Shear modulus, bulk modulus, density and elastic constant C44 computed for crystals that contain zinc

Calculated shear modulus, bulk modulus, density and elastic constant C44 of 7 crystals that contain zinc (revPBE+D3(BJ), SIESTA 5.4.2).

| crystal | structure | shear modulus (GPa) | bulk modulus (GPa) | density (g/cm³) | C44 (GPa) |
|---|---|---|---|---|---|
| ZnCd2Te2Se | P3m1 | 11.95 | 49 | 5.798 | 8.76 |
| Zn3Se2S | I-4m2 | 25.87 | 66 | 4.870 | 35.47 |
| ZnAl2S4 | spinel | 44.19 | 95 | 3.316 | 67.89 |
| ZnSnN2 | P3m1 | 49.47 | 126 | 6.361 | 39.29 |
| ZnGeN2 | P3m1 | 63.60 | 141 | 5.857 | 47.05 |
| ZnSiN2 | P3m1 | 86.74 | 179 | 4.856 | 59.97 |
| ZnSiN2 | R3m | 92.95 | 189 | 4.838 | 74.00 |

As the density rises, the elastic constant C44 mostly falls. The trend does not hold for ZnSnN2 and ZnCd2Te2Se. ZnSnN2 has the higher density, 6.361 g/cm³ against 5.798 g/cm³, but its elastic constant C44 is higher, 39.29 GPa against 8.76 GPa.